Calculated change in volume per atom and substitution energy for nickel-doped crystals

The values in this table are change in volume per atom and substitution energy for 8 nickel-doped crystals, calculated in VASP 6.6.1 at the PBEsol level.

| crystal | crystal structure | defect | change in volume (%) | substitution energy (eV) |
|---|---|---|---|---|
| Ca4BiAs | I4mm | Ni-doped, cell of 30 atoms | 0.0 | 3.79 |
| Ir | hcp | Ni-doped, cell of 36 atoms | -0.6 | -0.03 |
| SrTiO3 | I4/mcm | Ni-doped, cell of 40 atoms | -1.5 | 8.10 |
| VCu3Se4 | P-43m | Ni-doped, cell of 32 atoms | -0.6 | 0.24 |
| GaCuSe2 | I-42d | Ni-doped, cell of 32 atoms | -0.4 | 0.58 |
| PdIr2 | I4/mmm | Ni-doped, −0.8% biaxial strain in the (001) plane, cell of 27 atoms | -0.5 | 0.01 |
| MgCr2O4 | I4_1/amd | Ni-doped, cell of 28 atoms | -0.3 | 2.95 |
| YPt3 | Cu3Au type | Ni-doped, cell of 32 atoms | -0.6 | 0.90 |

I could not see any consistent connection between the changes in volume per atom and the substitution energies in this set. Looking at the substitution energy, the range runs from -0.03 eV for Ni-doped Ir up to 8.10 eV for Ni-doped SrTiO3.

All defects here are neutral. Their energies refer to atoms exchanged with the pure elements.